Table of change in volume per atom, substitution energy and distance to the site's neighbours for point defects in crystals that contain niobium

Below are the calculated change in volume per atom, substitution energy and distance to the site's neighbours of 12 point defects in crystals that contain niobium. All values come from PET-OMat-S calculations in UPET 0.3.1.

```json
[
  {"crystal": "ZrNbO4", "crystal structure": "P-4m2", "defect": "Y-doped, cell of 24 atoms", "change in volume (%)": 1.621, "substitution energy (eV)": -1.198, "mean distance to neighbours (Å)": 2.2549},
  {"crystal": "NbVN2", "crystal structure": "Pmm2", "defect": "Ta-doped, cell of 32 atoms", "change in volume (%)": 1.508, "substitution energy (eV)": -0.209, "mean distance to neighbours (Å)": 2.1764},
  {"crystal": "NbW2", "crystal structure": "cubic Laves", "defect": "Y-doped, cell of 24 atoms", "change in volume (%)": 1.495, "substitution energy (eV)": -0.135, "mean distance to neighbours (Å)": 3.1952},
  {"crystal": "Ta2NbSi6", "crystal structure": "C222", "defect": "Zr-doped, cell of 36 atoms", "change in volume (%)": 0.996, "substitution energy (eV)": 0.203, "mean distance to neighbours (Å)": 2.7538},
  {"crystal": "NbAs", "crystal structure": "I4_1md", "defect": "Zr-doped, cell of 36 atoms", "change in volume (%)": 0.712, "substitution energy (eV)": -0.784, "mean distance to neighbours (Å)": 2.6851},
  {"crystal": "TaNbN2", "crystal structure": "P-6m2", "defect": "Hf-doped, cell of 36 atoms", "change in volume (%)": 0.432, "substitution energy (eV)": -1.277, "mean distance to neighbours (Å)": 2.2481},
  {"crystal": "NbN", "crystal structure": "NiAs type", "defect": "Ta-doped, cell of 36 atoms", "change in volume (%)": -0.092, "substitution energy (eV)": -0.113, "mean distance to neighbours (Å)": 2.2102},
  {"crystal": "TaNbP2", "crystal structure": "Imm2", "defect": "S-doped, +0.5% biaxial strain in the (010) plane, cell of 36 atoms", "change in volume (%)": -0.159, "substitution energy (eV)": -0.136, "mean distance to neighbours (Å)": 2.5395},
  {"crystal": "Nb3Pt", "crystal structure": "Pm-3n", "defect": "W-doped, cell of 32 atoms", "change in volume (%)": -0.427, "substitution energy (eV)": 0.570, "mean distance to neighbours (Å)": 3.0008},
  {"crystal": "TaNbN", "crystal structure": "P3m1", "defect": "W-doped, cell of 27 atoms", "change in volume (%)": -0.523, "substitution energy (eV)": 1.350, "mean distance to neighbours (Å)": 2.1588},
  {"crystal": "Nb4Sn3", "crystal structure": "I4/mmm", "defect": "Al-doped, cell of 35 atoms", "change in volume (%)": -0.798, "substitution energy (eV)": -0.228, "mean distance to neighbours (Å)": 3.1576},
  {"crystal": "TiNbS4", "crystal structure": "Cmmm", "defect": "N-doped, cell of 24 atoms", "change in volume (%)": -1.777, "substitution energy (eV)": 0.713, "mean distance to neighbours (Å)": 2.0143}
]
```

In this table, the substitution energy and the distance to the site's neighbours show no clear relation. The 4 crystals that contain nitrogen have a mean distance to the site's neighbours of 2.1984 Å. For the others, the mean is 2.7001 Å.

Energies of the neutral defects are referenced to the pure elements, with which atoms are exchanged.